# Computed minimum direct gaps across crystals of space group P-4m2

This table holds calculated minimum direct gaps for 11 crystals of space group P-4m2. The method was G0W0@PBE, and the program was VASP. Before these calculations, the geometries were relaxed with PBE. The mean atomic mass was not computed in these runs. It is set by the composition.

| crystal | mean atomic mass (u) | minimum direct gap (eV) |
|---|---|---|
| Cd2TeS | 96.12 | 1.0 |
| Al2SbAs | 62.66 | 1.3 |
| Si5Ge6Sn | 57.91 | 0.7 |
| GaBAs2 | 57.59 | 1.2 |
| AlGaIn2P4 | 56.28 | 1.8 |
| LaNbO4 | 49.30 | 3.1 |
| Zr3HfO8 | 48.35 | 5.7 |
| YNbO4 | 40.97 | 3.2 |
| ZrGeO4 | 37.98 | 2.0 |
| ScNbO4 | 33.64 | 3.2 |
| MgZnO2 | 30.42 | 3.6 |

A larger minimum direct gap usually goes with a lower mean atomic mass in this table. The trend fails for Zr3HfO8 against ScNbO4. Minimum direct gap: 5.7 eV and 3.2 eV. Mean atomic mass: 48.35 u and 33.64 u. The mean atomic mass of Zr3HfO8 is higher despite the larger minimum direct gap.

Split the table by whether the crystals contain oxygen. The 6 that do have a mean minimum direct gap of 3.5 eV. The others have 1.2 eV. Of all entries, Zr3HfO8 shows the largest minimum direct gap, 5.7 eV. At the other end is Si5Ge6Sn, with 0.7 eV.